Computed values for crystals of space group R3c that contain oxygen: formation energy, band gap, lattice parameter c and volume per atom

Calculations with PBE in SIESTA 5.4.2 gave the formation energy, band gap, lattice parameter c and volume per atom of 15 crystals of space group R3c that contain oxygen. The table below shows the results.

| crystal | formation energy (eV/atom) | band gap (eV) | c (Å) | volume per atom (Å³) |
|---|---|---|---|---|
| LaBiO3 | -2.32 | 2.9 | 15.5997 | 17.676 |
| LuGaO3 | -2.65 | 2.9 | 13.9066 | 11.784 |
| MgHfO3 | -3.29 | 5.0 | 14.3366 | 11.768 |
| MnPbO3 | -1.54 | 0.0 | 13.3622 | 11.731 |
| ZrMnO3 | -2.72 | 1.6 | 14.5087 | 12.413 |
| TiFeO3 | -2.29 | 0.0 | 13.9337 | 10.537 |
| NaTaO3 | -2.79 | 2.7 | 13.7465 | 12.220 |
| TiAlO3 | -2.85 | 0.0 | 13.4533 | 9.789 |
| ZnSiO3 | -2.06 | 3.5 | 12.4427 | 8.693 |
| TiMnO3 | -2.57 | 0.9 | 13.9063 | 10.943 |
| ScFeO3 | -2.42 | 0.3 | 14.1452 | 11.293 |
| ZnGeO3 | -1.46 | 1.1 | 13.3186 | 10.113 |
| HfMnO3 | -2.77 | 2.0 | 14.4318 | 12.269 |
| MnFeO3 | -1.49 | 0.0 | 13.6111 | 10.065 |
| CrSnO3 | -1.57 | 0.0 | 13.3506 | 11.516 |

LaBiO3 has the largest volume per atom in the table (17.676 Å³). The smallest belongs to ZnSiO3 (8.693 Å³). Most crystals with a larger volume per atom also show a larger lattice parameter c.

Compare MnPbO3 and TiFeO3. The volume per atom is 11.731 Å³ for MnPbO3 and 10.537 Å³ for TiFeO3. The lattice parameter c is 13.3622 Å for MnPbO3 and 13.9337 Å for TiFeO3. So MnPbO3 has the larger volume per atom but the smaller lattice parameter c. Only one element changes in the series TiMnO3 10.943 Å³, ZrMnO3 12.413 Å³, HfMnO3 12.269 Å³. The volume per atom shows no steady trend down the group.

Calculations with PBE usually overestimate volumes slightly. This makes the densities slightly too low.